The following table holds results for 15 crystals of space group Fm-3m, namely their band gaps. These were computed with HSEsol in VASP. The crystal structures used here were relaxed beforehand with r2SCAN. The mean atomic mass follows from the formula of each crystal, so it is known before any calculation is run.

| crystal | mean atomic mass (u) | band gap (eV) |
|---|---|---|
| Na3AlF6 | 21 | 8.30 |
| Na3GaF6 | 25 | 7.79 |
| CaV2O6 | 26 | 0.82 |
| Na3InF6 | 30 | 6.92 |
| Ca2TiSnO6 | 34 | 4.84 |
| Rb2KInF6 | 44 | 7.40 |
| Sr2TaAlO6 | 48 | 5.08 |
| Sr2MnWO6 | 51 | 1.68 |
| Ba2TiSnO6 | 54 | 4.41 |
| Rb2CuSbCl6 | 57 | 1.57 |
| LaCl3 | 61 | 3.72 |
| TiSnPb2O6 | 68 | 3.68 |
| HfTiPb2O6 | 74 | 3.52 |
| Ba6AsPN2 | 96 | 0.67 |
| Cs2SnI6 | 127 | 0.90 |

- In this table, a larger band gap mostly goes along with a lower mean atomic mass.
- CaV2O6 and Ba2TiSnO6 are one counterexample. The band gap of Ba2TiSnO6 (4.41 eV) is larger than that of CaV2O6 (0.82 eV), but the mean atomic mass of Ba2TiSnO6 (54 u) is higher than that of CaV2O6 (26 u).
- The series Na3AlF6 8.30 eV, Na3GaF6 7.79 eV, Na3InF6 6.92 eV differs only in one element, taken further down the same group each time. Along it, the band gap decreases at every step.